Minimum direct gaps of crystals of space group Cm

The table lists the minimum direct gaps of 15 crystals of space group Cm, calculated with PBE in GPAW 26.7.0. Atomic positions and cell parameters were taken from earlier relaxations with LDA. Mean atomic masses were computed from the formula of each crystal and are not results of the calculations.

| crystal | minimum direct gap (eV) | mean atomic mass (u) |
|---|---|---|
| AlB5N6 | 5.5 | 13.8 |
| Ga3AlN4 | 2.7 | 36.5 |
| ScAlN2 | 2.4 | 25.0 |
| Al2GaInS6 | 2.4 | 43.1 |
| ScGaN2 | 2.1 | 35.7 |
| ScInN2 | 1.5 | 46.9 |
| Cs2Hg2Sb2SeS5 | 1.4 | 95.8 |
| Cs2Cd2Sb2SeS5 | 1.4 | 81.1 |
| YSc3InN5 | 1.3 | 40.9 |
| Cs2Zn2Sb2SeS5 | 1.1 | 73.3 |
| Zn4TeSe3 | 1.0 | 78.3 |
| Si7Ge3 | 1.0 | 41.4 |
| Ga3AlAs4 | 0.9 | 67.0 |
| Cd6Te3SeS2 | 0.6 | 100.0 |
| Cd4TeSe3 | 0.5 | 101.8 |

A higher mean atomic mass is mostly accompanied by a smaller minimum direct gap in this table. An exception is Cs2Hg2Sb2SeS5: its mean atomic mass is higher than that of Si7Ge3 (95.8 u against 41.4 u), yet its minimum direct gap is larger (1.4 eV against 1.0 eV). Of the crystals in the table, AlB5N6 has the largest minimum direct gap (5.5 eV) and Cd4TeSe3 the smallest minimum direct gap (0.5 eV).